**Numerical results for crystals that contain gallium: band gaps**

Calculations with LDA in Elk 10.4.9 gave the band gaps of 6 crystals that contain gallium, which the table reports. The structures used here come from a prior relaxation with PBE+D3(BJ). The mean atomic mass requires no calculation. It is fixed by the formula.

```
crystal             mean atomic mass (u)  band gap (eV)
GaBi (P4/nmm)                      139.4          0.000
GaSe (P-6m2)                        74.3          0.546
GaSe (zinc blende)                  74.3          0.000
GaSe (rock salt)                    74.3          0.000
GaInS2 (P6_3mc)                     62.2          0.748
GaSBr (Pmmn)                        60.6          1.272
```

Averaged over the 3 crystals that contain selenium, the band gap is 0.182 eV. For the remaining crystals it is 0.673 eV. In most cases, a larger band gap goes with a lower mean atomic mass.

The band gaps here come from LDA, which usually underestimates them compared with measurement.